**Crystals with the cubic perovskite structure: volume per atom, minimum direct gap and effective hole mass**

This table lists the volume per atom, minimum direct gap and effective hole mass of 8 crystals with the cubic perovskite structure, which I calculated with r2SCAN in the unnamed code.

| crystal | volume per atom (Å³) | minimum direct gap (eV) | hole mass (mₑ) |
|---|---|---|---|
| ScAlO3 | 9.398 | 2.7 | 0.66 |
| TiSnO3 | 12.005 | 1.3 | 0.37 |
| HfSnO3 | 13.988 | 2.1 | 0.42 |
| ZnTlF3 | 13.995 | 4.5 | 1.71 |
| CsGeBr3 | 34.340 | 0.7 | 0.07 |
| CsPbCl3 | 36.616 | 2.5 | 0.21 |
| CsPbBr3 | 41.842 | 2.0 | 0.18 |
| CsPbI3 | 50.812 | 1.7 | 0.15 |

The volume per atom is largest for CsPbI3, at 50.812 Å³, and smallest for ScAlO3, at 9.398 Å³. The effective hole mass and the volume per atom tend to run against each other: where the effective hole mass is larger, the volume per atom is mostly smaller. Compare ZnTlF3 with TiSnO3. With 1.71 mₑ against 0.37 mₑ, ZnTlF3 has a larger effective hole mass, yet its volume per atom of 13.995 Å³ is larger than the 12.005 Å³ of TiSnO3. The tendency likewise fails for CsPbBr3 against CsGeBr3. The effective hole mass is larger for CsPbBr3 (0.18 mₑ) than for CsGeBr3 (0.07 mₑ), while the volume per atom is larger for CsPbBr3 (41.842 Å³) than for CsGeBr3 (34.340 Å³). The volume per atom rises at each step along CsPbCl3 36.616 Å³, CsPbBr3 41.842 Å³, CsPbI3 50.812 Å³, where one element moves down its group. For the 4 crystals that contain caesium, the volume per atom averages 40.903 Å³, against 12.346 Å³ for the remaining ones.